The table lists the minimum direct gaps of 6 crystals of space group P3m1 that contain nitrogen, which we calculate with G0W0@LDA in ABINIT. We relax the crystal structures with r2SCAN before these calculations. The formula alone gives the mean atomic mass, so this column is not a calculated result.

| crystal | minimum direct gap (eV) | mean atomic mass (u) |
|---|---|---|
| InAlN2 | 2.013 | 42.45 |
| Al3InN4 | 2.629 | 31.47 |
| GaAlN2 | 4.355 | 31.18 |
| GaAl3N4 | 4.883 | 25.84 |
| ScAl3N4 | 4.432 | 22.74 |
| AlBN2 | 6.791 | 16.45 |

The minimum direct gap is largest for AlBN2, at 6.791 eV, and smallest for InAlN2, at 2.013 eV. The minimum direct gap tends to fall as the mean atomic mass rises: where the mean atomic mass is higher, the minimum direct gap is mostly smaller. GaAl3N4 and ScAl3N4 go against this tendency: GaAl3N4 has the higher mean atomic mass (25.84 u against 22.74 u), yet its minimum direct gap is larger, 4.883 eV against 4.432 eV.